We calculated shear moduli for 12 crystals of space group P-43m. The method was LDA. The program was VASP 6.6.1. The results are listed below. Mean atomic masses were not calculated by the method. They are taken from the formula.

| crystal | mean atomic mass (u) | shear modulus (GPa) |
|---|---|---|
| Sn3As4 | 93.69 | 24.5 |
| Ge3As4 | 73.94 | 32.9 |
| MgZn3O4 | 35.56 | 41.7 |
| Zn3CdTe4 | 102.37 | 22.2 |
| Cd3HgSe4 | 106.71 | 15.6 |
| Cd4TeSe3 | 101.77 | 15.5 |
| LiZnN | 28.78 | 79.4 |
| ZnBe3Se4 | 51.04 | 47.2 |
| Ga4SbAs3 | 78.18 | 41.2 |
| Cd3HgTe4 | 131.03 | 15.0 |
| Mg3ZnO4 | 25.29 | 45.4 |
| Zn3HgSe4 | 89.08 | 25.4 |

The mean atomic masses mostly run against the shear moduli. A crystal with a higher shear modulus usually has a lower mean atomic mass. Compare Zn3CdTe4 with Cd4TeSe3. The shear modulus of Zn3CdTe4, 22.2 GPa, is higher than the 15.5 GPa of Cd4TeSe3. The mean atomic mass of Zn3CdTe4, 102.37 u, is higher than the 101.77 u of Cd4TeSe3. This goes against the tendency. The shear modulus ranges from 15.0 GPa for Cd3HgTe4 to 79.4 GPa for LiZnN.